Crystals of two elements: volume per atom and minimum optical phonon frequency

Collected here are 8 crystals of two elements together with their volume per atom and minimum optical phonon frequency, as calculated in CP2K with PBE.

| crystal | volume per atom (Å³) | min. optical phonon at Γ (cm⁻¹) |
|---|---|---|
| IrSi (P2_13) | 13.5 | 114.88 |
| Al2Ni (P-3m1) | 13.8 | 166.72 |
| Ta2C (R-3m) | 13.9 | 130.32 |
| SnC (P6_3mc) | 16.8 | 77.59 |
| ZrAl3 (I4/mmm) | 17.4 | 123.71 |
| Ge3Sn (P6_3mc) | 27.3 | 37.94 |
| Si3Sb4 (I-43d) | 27.7 | 39.06 |
| In3Te4 (Fd-3m) | 35.8 | 21.99 |

Among these crystals, In3Te4 has the lowest minimum optical phonon frequency, 21.99 cm⁻¹, and Al2Ni the highest, 166.72 cm⁻¹. Crystals with a higher minimum optical phonon frequency tend to have a smaller volume per atom. One exception is Ta2C, which has a higher minimum optical phonon frequency than IrSi (130.32 cm⁻¹ against 114.88 cm⁻¹) but a larger volume per atom (13.9 Å³ against 13.5 Å³).